## Point defects in crystals that contain gallium: distance to the site's neighbours, density of states near the Fermi level and change in volume per atom

For 8 point defects in crystals that contain gallium, distance to the site's neighbours, density of states near the Fermi level and change in volume per atom were computed. The method was r2SCAN, and the program was the unnamed code. The table shows the results.

```
crystal      crystal structure                      defect  mean distance to neighbours (Å)  DOS within 0.4 eV of the Fermi level (states/eV per atom)  change in volume (%)
GaCuSe2                   P3m1  Al-doped, cell of 36 atoms                            2.450                                                       0.17                -0.083
Ti10Ga6C                 P-31m                       5% Ta                            2.694                                                       0.81                 0.232
Zr5Ga3O               P6_3/mcm  Sn-doped, cell of 36 atoms                            2.773                                                       0.54                 0.646
Zr5Ga2C3                  R-3m  Hf-doped, cell of 30 atoms                            2.372                                                       0.29                -0.256
Ga2In2Sb3As                R3m  Zn-doped, cell of 32 atoms                            2.613                                                       0.11                -1.968
Ga2Mo2C               P6_3/mmc                       25% V                            2.025                                                       0.45                -2.749
GaInSbAs                   R3m   S-doped, cell of 28 atoms                            2.594                                                       0.11                -1.591
GaInTe2                     Pm                    8.33% Cd                            3.025                                                       0.36                -0.040
```

The change in volume per atom is largest for Sn-doped Zr5Ga3O (0.646 %) and smallest for Ga2Mo2C with 25% V (-2.749 %). Sorted by change in volume per atom, the crystals show a mostly rising distance to the site's neighbours. A crystal with a larger change in volume per atom usually has a larger distance to the site's neighbours. Compare Al-doped GaCuSe2 and Zn-doped Ga2In2Sb3As. For Al-doped GaCuSe2, the change in volume per atom is -0.083 %, for Zn-doped Ga2In2Sb3As it is -1.968 %. So the change in volume per atom of Al-doped GaCuSe2 is larger. But the distance to the site's neighbours of Al-doped GaCuSe2, 2.450 Å, is smaller than that of Zn-doped Ga2In2Sb3As, 2.613 Å.